**Table of crystals that contain iron with mean nearest-neighbour distance and density**

This table holds mean nearest-neighbour distance and density of 9 crystals that contain iron. None of it is measured. I calculated everything with SevenNet-l3i5 in SevenNet. I took the mean atomic mass from the formula, not from the calculations.

<table>
<tr><th>crystal</th><th>structure</th><th>mean nearest-neighbour distance (Å)</th><th>density (g/cm³)</th><th>mean atomic mass (u)</th></tr>
<tr><td>Fe4O5</td><td>Cmcm</td><td>2.0276</td><td>5.4</td><td>34</td></tr>
<tr><td>FeCoB2</td><td>Pmc2_1</td><td>1.9613</td><td>7.2</td><td>34</td></tr>
<tr><td>Fe2RuSbO6</td><td>R3</td><td>2.0503</td><td>6.2</td><td>43</td></tr>
<tr><td>LaFeO3</td><td>cubic perovskite</td><td>2.1416</td><td>6.5</td><td>49</td></tr>
<tr><td>FeCoNi</td><td>P3m1</td><td>2.4453</td><td>8.8</td><td>58</td></tr>
<tr><td>Mn3FeRu2As3</td><td>Amm2</td><td>2.4368</td><td>8.4</td><td>72</td></tr>
<tr><td>TaFePb2O6</td><td>P4/mmm</td><td>2.1392</td><td>9.4</td><td>75</td></tr>
<tr><td>V2Fe2BiAs</td><td>P-4m2</td><td>2.4653</td><td>8.7</td><td>83</td></tr>
<tr><td>FePt3</td><td>P4/mmm</td><td>2.7554</td><td>18.0</td><td>160</td></tr>
</table>

FePt3 has the largest mean nearest-neighbour distance in the table, 2.7554 Å. FeCoB2 has the smallest, 1.9613 Å. Where the mean nearest-neighbour distance is larger, the mean atomic mass is mostly higher as well. One exception: FeCoNi has a larger mean nearest-neighbour distance than TaFePb2O6, 2.4453 Å against 2.1392 Å, but its mean atomic mass is lower, 58 u against 75 u.